The table below lists the maximum gap near the Fermi level and outward shift of the neighbours of 13 bismuth vacancies, calculated with PBE in VASP 6.6.1.

| crystal | crystal structure | defect | max. gap near the Fermi level (eV) | mean outward shift of neighbours (Å) |
|---|---|---|---|---|
| BaMg2Bi2 | P-3m1 | Bi vacancy, +1.5% biaxial strain in the (0001) plane, cell of 29 atoms | 0.66 | −0.1 |
| BiSbTe2Se | – | Bi vacancy, sheet, cell of 34 atoms | 0.55 | −0.2 |
| TiMoBi2O8 | C2 | Bi vacancy (site 2 of 2), cell of 23 atoms | 2.25 | 0.3 |
| TiWBi2O8 | C2 | Bi vacancy (site 1 of 2), cell of 23 atoms | 1.95 | 0.2 |
| ScFeBi2O6 | R3 | Bi vacancy (site 1 of 2), cell of 29 atoms | 0.23 | 0.2 |
| Rb2Mg2BiSb | P4mm | Bi vacancy, cell of 23 atoms | 0.47 | −0.1 |
| NaLaBiI | P4/mmm | Bi vacancy, cell of 31 atoms | 0.37 | 0.0 |
| BiSbTe3 | – | Bi vacancy, sheet, cell of 19 atoms | 0.77 | 0.1 |
| KMgBi | P4/nmm | Bi vacancy, cell of 23 atoms | 0.31 | −0.1 |
| LaBiI6 | – | Bi vacancy, sheet, cell of 31 atoms | 1.89 | −0.3 |
| YbMg2Bi2 | P-3m1 | Bi vacancy, −1.2% biaxial strain in the (0001) plane, cell of 29 atoms | 0.53 | −0.1 |
| CrBiO3 | R32 | Bi vacancy, cell of 29 atoms | 0.53 | 0.1 |
| Sc2AlBiO6 | R3 | Bi vacancy, cell of 39 atoms | 2.73 | 0.0 |

The largest maximum gap near the Fermi level in the table belongs to the Bi vacancy in Sc2AlBiO6, with 2.73 eV. The smallest belongs to the Bi vacancy in ScFeBi2O6, with 0.23 eV. The outward shift of the neighbours and the maximum gap near the Fermi level show no clear relation in this table. The 5 crystals that contain oxygen have a mean maximum gap near the Fermi level of 1.54 eV. The others have a mean of 0.69 eV.